# Maximum atomic spin moment and maximum gap near the Fermi level of point defects in crystals that contain bromine

The table below gives calculated values of the maximum atomic spin moment and maximum gap near the Fermi level for 6 point defects in crystals that contain bromine. All calculations used PBE+D3(BJ) as implemented in SIESTA. All calculations were performed on structures relaxed beforehand with PBEsol.

```
crystal    crystal structure                                                               defect  max. spin moment of an atom (μB)  max. gap near the Fermi level (eV)
NaBr               rock salt                                           Pb-doped, cell of 32 atoms                             0.510                                4.07
Sr2H2BrCl               P4mm                                            S-doped, cell of 24 atoms                             0.595                                2.95
CsBr               CsCl type                                           Se-doped, cell of 32 atoms                             0.779                                3.85
K4Br3Cl                Im-3m                                            S-doped, cell of 32 atoms                             0.788                                3.73
Cs2BrCl               P4/mmm  Te-doped, +1.2% biaxial strain in the (001) plane, cell of 32 atoms                             0.799                                3.63
Ba2BrClF2               P4mm                                           Se-doped, cell of 24 atoms                             0.804                                4.10
```

Se-doped Ba2BrClF2 shows the largest maximum atomic spin moment in the set, 0.804 μB, and Pb-doped NaBr the smallest, 0.510 μB. No clear relation between maximum atomic spin moment and maximum gap near the Fermi level is apparent in this table.